PBEsol calculations in VASP 6.6.1 give the mean nearest-neighbour distance and work function shown below for 8 films with (100) faces that contain aluminium.

```
crystal           crystal structure                     film  mean nearest-neighbour distance (Å)  work function (eV)
Sc2AlIn2N5(100)                C2/m                    4.6 Å                               2.0769               4.969
Al6Ga4Ni5(100)                    –   8 Å, Ga at the surface                               2.4721               4.710
Al2Cu3(100)                    C2/m                    7.1 Å                               2.5061               4.458
Ti3TaAl6Ni2(100)               P2/m                   20.2 Å                               2.5472               4.791
TiAl(100)                    P4/nmm                    9.8 Å                               2.7104               3.546
Sr5Al12Ga8(100)                   –  11 Å, Ga at the surface                               2.7735               3.702
SrAl4(100)                        –   9 Å, Sr at the surface                               2.7877               3.780
BaSrAl8(100)                      –   9 Å, Ba at the surface                               2.7921               3.496
```

Crystals whose mean nearest-neighbour distance is larger tend to have a smaller work function. This does not hold for SrAl4(100) and TiAl(100). Although SrAl4(100) has the larger mean nearest-neighbour distance (2.7877 Å against 2.7104 Å), its work function of 3.780 eV is larger than the 3.546 eV of TiAl(100).

The work function spans from 3.496 eV for BaSrAl8(100) to 4.969 eV for Sc2AlIn2N5(100). Mean work function: 3.659 eV for the 3 crystals that contain strontium, 4.495 eV for the others.